Calculated change in volume per atom and distance to the site's neighbours of point defects in crystals that contain silicon

For 8 point defects in crystals that contain silicon, the table gives the change in volume per atom and distance to the site's neighbours as calculated with MACE-MPA-0. The calculations were run in MACE 0.3.16.

\begin{tabular}{lrrrr}
\hline
crystal & crystal structure & defect & change in volume (\%) & mean distance to neighbours (Å) \\
\hline
SiGeO4 & C2 & 12.5\% Al & 1.7 & 1.748 \\
Si5SnC6 & P31m & Fe-doped, cell of 36 atoms & 0.1 & 2.001 \\
Si5Ge2C & R3m & Ga-doped, cell of 32 atoms & -0.2 & 2.372 \\
MoSiC & I4mm & As-doped, cell of 27 atoms & 2.2 & 2.529 \\
HfTi3Si8 & C222 & V-doped, cell of 24 atoms & -1.0 & 2.676 \\
TiSi & Cmmm & Mg-doped, cell of 32 atoms & -1.0 & 2.709 \\
Si3Sn & R3m & Sb-doped, cell of 28 atoms & 2.0 & 2.731 \\
TiSi2 & Fddd & Sc-doped, cell of 36 atoms & 1.4 & 2.735 \\
\hline
\end{tabular}

Among the crystals, 3 contain titanium. Their mean change in volume per atom is -0.2 %, compared with 1.2 % for the remaining ones. Knowing the change in volume per atom of a crystal in this set says little about its distance to the site's neighbours.